### Table of formation energy and volume per atom for crystals of space group P3m1 that contain lead

The following 7 crystals of space group P3m1 that contain lead were calculated with r2SCAN in the unnamed plane-wave code, and the table gives their formation energy and volume per atom.

```
crystal,formation energy (eV/atom),volume per atom (Å³)
Ni2CuPb,0.22,13.784
SnPbC2,1.04,17.257
Si11Pb,0.12,21.461
Ge15Pb,0.08,23.864
Ge3Pb2C,0.56,24.410
Mg2Pb2TeSe3,-0.86,34.156
Cd2Pb2Te3Se,-0.46,39.022
```

There is a tendency for the formation energy to be lower in crystals whose volume per atom is larger, with some exceptions. The tendency does not hold for Ge3Pb2C compared with Si11Pb. With a larger volume per atom (24.410 Å³, against 21.461 Å³ for Si11Pb), Ge3Pb2C has a higher formation energy, 0.56 eV/atom against 0.12 eV/atom. The volume per atom ranges from 13.784 Å³ for Ni2CuPb to 39.022 Å³ for Cd2Pb2Te3Se.